Below you'll find minimum direct gap, ionisation energy and electron affinity of 11 films that contain nitrogen, as calculated with TPSS in VASP 6.6.1. Structures came from an earlier relaxation with r2SCAN.

```
crystal        crystal structure    film  minimum direct gap (eV)  ionisation energy (eV)  electron affinity (eV)
CsCSN(100)                  Pnma   4.1 Å                      4.5                     5.9                   1.392
H4BrN(110)                 P-43m   5.6 Å                      4.1                     5.7                   1.631
ScAlN2(11-20)               P3m1  10.0 Å                      2.3                     4.1                   1.846
Hf2N2O(101)               I4/mmm   3.7 Å                      3.5                     5.1                   1.956
CaLiN(010)                  Pnma   7.3 Å                      1.0                     2.9                   2.127
AlBN2(11-20)                P3m1   4.3 Å                      2.2                     4.9                   2.817
Sc5InN6(100)                C2/m  14.3 Å                      0.3                     3.3                   3.047
GaAlN2(100)               Pca2_1  13.6 Å                      2.4                     5.6                   3.309
InN(110)             zinc blende   8.9 Å                      0.5                     5.1                   4.607
TaNO(001)                 P2_1/c   7.7 Å                      2.1                     6.8                   4.783
Ge3N4(0001)               P6_3/m   7.7 Å                      1.0                     5.9                   4.955
```

The largest minimum direct gap in the table belongs to CsCSN(100) at 4.5 eV, and the smallest to Sc5InN6(100) at 0.3 eV. There is a tendency for electron affinity and minimum direct gap to move in opposite directions: where the electron affinity is larger, the minimum direct gap is usually smaller. Not every crystal follows the trend. For GaAlN2(100) the electron affinity is 3.309 eV, larger than the 2.127 eV of CaLiN(010), and still its minimum direct gap (2.4 eV) is larger than that of CaLiN(010) (1.0 eV). There is also a mismatch between TaNO(001) and Sc5InN6(100). With 4.783 eV, TaNO(001) has a larger electron affinity than Sc5InN6(100) at 3.047 eV, and still the minimum direct gap of TaNO(001), 2.1 eV, is larger than the 0.3 eV found for Sc5InN6(100).